Electron affinity and ionisation energy of single layers, as calculated

What you see in the table are the electron affinity and ionisation energy of 8 single layers, calculated with LDA using VASP. Before any of this, the structures had already been relaxed with PBE.

| crystal | electron affinity (eV) | ionisation energy (eV) |
|---|---|---|
| V2O5 | 7.124 | 9.1 |
| ZrHfS4 | 5.521 | 6.6 |
| ZnHgI4 | 4.615 | 6.5 |
| NbInS4 | 6.143 | 6.3 |
| Mo2SeS3 | 4.383 | 6.0 |
| InBiSe3 | 5.416 | 6.0 |
| Hf6TeSeS10 | 5.314 | 5.9 |
| MgSn2O3 | 2.952 | 5.0 |

If you scan the ionisation energy column, the top value belongs to V2O5 with 9.1 eV and the bottom value to MgSn2O3 with 5.0 eV. Roughly speaking, the crystals that have the larger electron affinity are also the ones with the higher ionisation energy, though there are exceptions. InBiSe3 and ZnHgI4 go against the trend. InBiSe3 has the larger electron affinity of the two (5.416 eV versus 4.615 eV), but its ionisation energy of 6.0 eV is lower than the 6.5 eV we get for ZnHgI4.